We ran r2SCAN calculations in VASP for 7 crystals of three elements. The table shows the resulting net spin moments per atom. Before these calculations, the structures were relaxed with a different method, PBEsol. The mean atomic mass is not a calculated result. It follows from the formula.

| crystal | structure | mean atomic mass (u) | net moment per atom (μB) |
|---|---|---|---|
| Fe2Co3Ru | P4/mmm | 65 | 2.110 |
| EuAg4Au | Cmmm | 130 | 1.204 |
| HoPtBi | half-Heusler | 190 | 1.256 |
| Mn2HgTe3 | I-4m2 | 116 | 1.667 |
| TiNi2O4 | spinel | 33 | 0.571 |
| MnFe2Ni9 | P4/mmm | 58 | 1.338 |
| VNiAs2 | Pmn2_1 | 65 | 0.265 |

VNiAs2 has the smallest net spin moment per atom of all entries. Fe2Co3Ru has the largest net spin moment per atom. Plot net spin moment per atom against mean atomic mass for these crystals. The points show no clear pattern. The mean net spin moment per atom is 0.725 μB for the 3 crystals that contain nickel. It is 1.559 μB for the remaining crystals.